Here we have 11 films that contain niobium, and for each one the table lists the surface energy and work function, all calculated with PBE in VASP 6.6.1.

| crystal | crystal structure | film | surface energy (J/m²) | work function (eV) |
|---|---|---|---|---|
| TaNbP4(010) | Cm | 6.6 Å | 1.827 | 4.5 |
| NbVAs4(010) | Cm | 10.1 Å | 1.449 | 4.5 |
| Nb3Te4(0001) | P6_3/m | 9.1 Å | 0.817 | 4.4 |
| TiNbRu2(110) | Heusler | 8.8 Å | 2.099 | 4.4 |
| NbSi2(100) | I4/mmm | 6.6 Å | 2.231 | 4.3 |
| Nb2BP(11-20) | P6_3/mmc | 5.0 Å | 2.771 | 4.2 |
| NbO2(110) | I4_1/a | 10.3 Å | 0.822 | 3.8 |
| NbAl(11-20) | WC type | 7.3 Å | 1.832 | 3.8 |
| NbC(001) | rock salt | 13.4 Å | 1.367 | 3.7 |
| Ta2NbV2C5(010) | Immm | 6.6 Å | 1.371 | 3.7 |
| Sc2Nb2AgAu(010) | Cm | 9.1 Å | 1.481 | 3.6 |

Here the work function doesn't say much about the surface energy, and the two don't line up in any clear way.